**Mean nearest-neighbour distance, shear modulus and elastic constant C11 across crystals that contain sulfur**

Below you'll find mean nearest-neighbour distance, shear modulus and elastic constant C11 for 7 crystals that contain sulfur. These are calculated values (PBEsol, run in VASP).

\begin{tabular}{lrrr}
\hline
crystal & mean nearest-neighbour distance (Å) & shear modulus (GPa) & C11 (GPa) \\
\hline
Hg4Se3S (P3m1) & 2.6184 & 14.16 & 72.4 \\
Bi4S3 (R-3m) & 2.8686 & 18.34 & 80.9 \\
Na3NbS4 (P-43m) & 2.4785 & 3.17 & 21.9 \\
Cd2SnSe2S (I4mm) & 2.7191 & 25.94 & 89.0 \\
MgZnCd2S4 (P3m1) & 2.4206 & 19.50 & 88.9 \\
Zn2HgTe2S (P3m1) & 2.5563 & 18.51 & 75.2 \\
ZnPbS2 (R-3m) & 2.6539 & 23.74 & 99.6 \\
\hline
\end{tabular}

As a rule, a higher shear modulus goes along with a higher elastic constant C11 in this table, though it doesn't hold for every pair. One exception is Cd2SnSe2S compared with ZnPbS2: the shear modulus of Cd2SnSe2S is higher (25.94 GPa against 23.74 GPa), but its elastic constant C11 is lower, at 89.0 GPa against 99.6 GPa. Of all the crystals listed, Cd2SnSe2S has the highest shear modulus and Na3NbS4 the lowest shear modulus: 25.94 GPa and 3.17 GPa, respectively.

Bear in mind that some of these crystals exist only on paper, and calculations like these don't show which ones can be made.